Let's start with the table. It has 9 crystals of four elements, and the formation energy and density of states near the Fermi level for each come from calculations with PBE+D3(BJ) in VASP.

| crystal | formation energy (eV/atom) | DOS within 0.2 eV of the Fermi level (states/eV per atom) |
|---|---|---|
| VInP2Cl2 (Cm) | -0.435 | 0.5 |
| GaAgTeSe (P3m1) | 0.007 | 0.4 |
| Li2PH2Cl (Amm2) | -0.675 | 0.1 |
| TaNbTe2S2 (P-6m2) | -0.720 | 0.9 |
| YIn2Bi2As (P-6m2) | -0.207 | 0.1 |
| VReTe3S (P3m1) | -0.231 | 0.8 |
| Y2C2IBr (Cm) | -1.171 | 0.3 |
| VBiP2Br2 (P-6m2) | -0.347 | 0.5 |
| HfTiVTe6 (P3m1) | -0.588 | 0.5 |

So here the formation energy doesn't follow the density of states near the Fermi level in any obvious way.